The table below lists the density of states near the Fermi level, maximum zone-centre phonon frequency without LO shift, formation energy and volume per atom of 12 crystals of space group P-3m1, calculated with HSE06 in the unnamed plane-wave code.

```
crystal  DOS within 0.2 eV of the Fermi level (states/eV per atom)  max. phonon at Γ, no LO shift (cm⁻¹)  formation energy (eV/atom)  volume per atom (Å³)
Cu2Sn3                                                       0.364                                151.72                      0.1180                21.352
In3Cu2                                                       0.339                                166.35                     -0.0082                19.687
Ta4W5                                                        0.589                                201.02                     -0.1128                16.657
Al3Cu2                                                       0.206                                347.21                     -0.1655                14.790
Y3Mg2Zn                                                      0.848                                236.17                     -0.2060                26.115
Al3Co2                                                       0.552                                384.47                     -0.2182                13.157
Y3Mg2In                                                      0.639                                231.42                     -0.3452                27.004
Al3Ru2                                                       0.233                                367.92                     -0.5629                15.126
Al3Ni2                                                       0.212                                374.50                     -0.6774                13.502
Al3Ir2                                                       0.429                                373.11                     -0.9062                15.399
Al3Pd2                                                       0.206                                333.77                     -0.9235                15.879
Al3Rh2                                                       0.475                                348.21                     -1.0114                15.158
```

In this set, a larger volume per atom generally comes with a lower maximum zone-centre phonon frequency without LO shift, although the relation is not strict. The trend has exceptions. Al3Ir2 has a larger volume per atom than Al3Cu2 (15.399 Å³ against 14.790 Å³), yet its maximum zone-centre phonon frequency without LO shift, 373.11 cm⁻¹, is higher than that of Al3Cu2, 347.21 cm⁻¹. In Al3Co2 384.47 cm⁻¹, Al3Rh2 348.21 cm⁻¹, Al3Ir2 373.11 cm⁻¹, only one element changes down a group, yet the maximum zone-centre phonon frequency without LO shift neither rises nor falls throughout.